### Computed mean nearest-neighbour distance and density across crystals of space group P-4m2

For this table we calculated the mean nearest-neighbour distance and density of 11 crystals of space group P-4m2, using PBEsol as implemented in VASP. Keep in mind that the mean atomic mass comes from the chemical formula, not from the calculations.

```
crystal       mean atomic mass (u)  mean nearest-neighbour distance (Å)  density (g/cm³)
Al5GaAs6                     54.51                               2.4587              4.0
LiGaSe2                      58.65                               2.4414              4.3
Mn3GaFe3As                   59.62                               2.5359              8.5
Cu2BrCl                      60.61                               2.3255              5.0
Al4Sb3N                      60.90                               2.4173              4.5
Cs2K3CuTeO2                  67.36                               2.5704              3.5
Cs2Sr2Br3Cl3                 78.71                               3.0943              3.4
Ga3CuAs2Te2                  84.72                               2.4894              5.7
Cs2Sn2Br3Cl3                 84.93                               3.0281              3.9
MgZnCd2Te4                  103.11                               2.7398              5.3
GaAu2Sn2Sb                  137.14                               2.8239              9.6
```

As a rule of thumb for this set, the higher the mean atomic mass, the larger the mean nearest-neighbour distance, with some exceptions. One exception is Cu2BrCl. Its mean atomic mass is higher than that of Al5GaAs6 (60.61 u against 54.51 u), yet its mean nearest-neighbour distance is smaller (2.3255 Å against 2.4587 Å).